### Density of states near the Fermi level and mean nearest-neighbour distance for a set of crystals that contain germanium: calculated values

The table below lists the density of states near the Fermi level and mean nearest-neighbour distance of 14 crystals that contain germanium, calculated with vdW-DF3-opt1 in Quantum ESPRESSO 7.5.

| crystal | structure | DOS within 0.2 eV of the Fermi level (states/eV per atom) | mean nearest-neighbour distance (Å) |
|---|---|---|---|
| Ni2SiGe | P2_1 | 0.4 | 2.3552 |
| In2Ge2Te5 | P-3m1 | 0.3 | 2.8928 |
| LaAlGe | P-6m2 | 0.2 | 2.7485 |
| TaNb2Ge6 | C222 | 0.4 | 2.6609 |
| ZrPtGe2 | P4/nmm | 0.5 | 2.7001 |
| ZrCoGe2 | P4/nmm | 0.5 | 2.5372 |
| V3Ge | Pm-3n | 1.6 | 2.4243 |
| TaV2Ge6 | C222 | 0.5 | 2.5873 |
| ZrNiGe2 | P4/nmm | 0.6 | 2.5566 |
| Ge2Sb2Te5 | P-3m1 | 0.1 | 2.9420 |
| Sc2GeSe | R-3m | 0.2 | 2.7012 |
| Sc2GeTe | R-3m | 0.2 | 2.7695 |
| ZrCuGe2 | P4/nmm | 0.4 | 2.5960 |
| TaW2Ge6 | C222 | 0.4 | 2.6323 |

The mean nearest-neighbour distance ranges from 2.3552 Å for Ni2SiGe to 2.9420 Å for Ge2Sb2Te5. Crystals with a larger mean nearest-neighbour distance tend to have a lower density of states near the Fermi level, although the relation is not strict. The tendency does not hold for ZrPtGe2 and Ni2SiGe: with 2.7001 Å the mean nearest-neighbour distance of ZrPtGe2 is larger than the 2.3552 Å of Ni2SiGe, while the density of states near the Fermi level of ZrPtGe2, 0.5 states/eV per atom, is higher than that of Ni2SiGe, 0.4 states/eV per atom.